## Computed electron affinity, band gap and ionisation energy of films with (11-20) faces

Below are the electron affinity, band gap and ionisation energy of 14 films with (11-20) faces, all calculated with PBEsol using VASP. Before these calculations, I relaxed the crystal structures with r2SCAN.

```
crystal	crystal structure	film	electron affinity (eV)	band gap (eV)	ionisation energy (eV)
Rb2PtC2(11-20)	P-3m1	11.0 Å	1.249	0.810	2.06
Y2ScAlO6(11-20)	P-6m2	7.1 Å	1.910	3.209	5.12
CsGeCl3(11-20)	R3m	3.9 Å	2.296	3.405	5.70
MgO(11-20)	wurtzite	8.3 Å	2.517	3.058	5.58
BaCd2P2(11-20)	P-3m1	8.9 Å	3.155	0.721	3.88
LiTaO3(11-20)	R3c	10.4 Å	3.328	3.513	6.84
AlBPN(11-20)	P3m1	11.1 Å	3.499	1.484	4.98
ScInN2(11-20)	P3m1	5.3 Å	3.565	0.863	4.43
MgCdSe2(11-20)	R3m	6.5 Å	3.869	1.982	5.85
Ge2SnTe2Se(11-20)	P3m1	8.4 Å	4.109	0.742	4.85
CdSiSbN(11-20)	P3m1	5.9 Å	4.117	0.798	4.92
PbSbAsO6(11-20)	P312	10.4 Å	4.566	2.593	7.16
B2PN(11-20)	R3m	8.6 Å	4.665	0.198	4.86
InGaZnO4(11-20)	R3m	8.2 Å	4.665	1.369	6.03
```

Of the crystals in the table, LiTaO3(11-20) has the largest band gap, at 3.513 eV, and B2PN(11-20) has the smallest band gap, at 0.198 eV. Where the band gap is larger, the ionisation energy is mostly higher too. Against this trend, Rb2PtC2(11-20) has an ionisation energy of 2.06 eV, which is lower than the 4.86 eV of B2PN(11-20), although its band gap of 0.810 eV is larger than the 0.198 eV of B2PN(11-20).